**Films with (11-20) faces: minimum direct gap and mean nearest-neighbour distance**

We ran PBEsol calculations in VASP for 6 films with (11-20) faces, and the table gives their minimum direct gap and mean nearest-neighbour distance.

| crystal | crystal structure | film | minimum direct gap (eV) | mean nearest-neighbour distance (Å) |
|---|---|---|---|---|
| GaAlSb2(11-20) | P3m1 | 6.5 Å | 0.8 | 2.6424 |
| GaP(11-20) | wurtzite | 5.7 Å | 1.5 | 2.3256 |
| HfZnO3(11-20) | R3c | 7.9 Å | 2.9 | 1.9647 |
| AlN(11-20) | wurtzite | 7.8 Å | 2.7 | 1.8406 |
| In5As4P(11-20) | R3m | 4.3 Å | 1.6 | 2.5595 |
| ZnHgSeS(11-20) | R3m | 6.0 Å | 1.4 | 2.3794 |

HfZnO3(11-20) tops the table in minimum direct gap with 2.9 eV, while GaAlSb2(11-20) comes last with 0.8 eV. There is a tendency for the mean nearest-neighbour distance to be smaller in crystals whose minimum direct gap is larger. HfZnO3(11-20) and AlN(11-20) go against this. The minimum direct gap is 2.9 eV for HfZnO3(11-20) and 2.7 eV for AlN(11-20), while the mean nearest-neighbour distance is 1.9647 Å for HfZnO3(11-20) and 1.8406 Å for AlN(11-20), so HfZnO3(11-20) has the larger mean nearest-neighbour distance despite its larger minimum direct gap.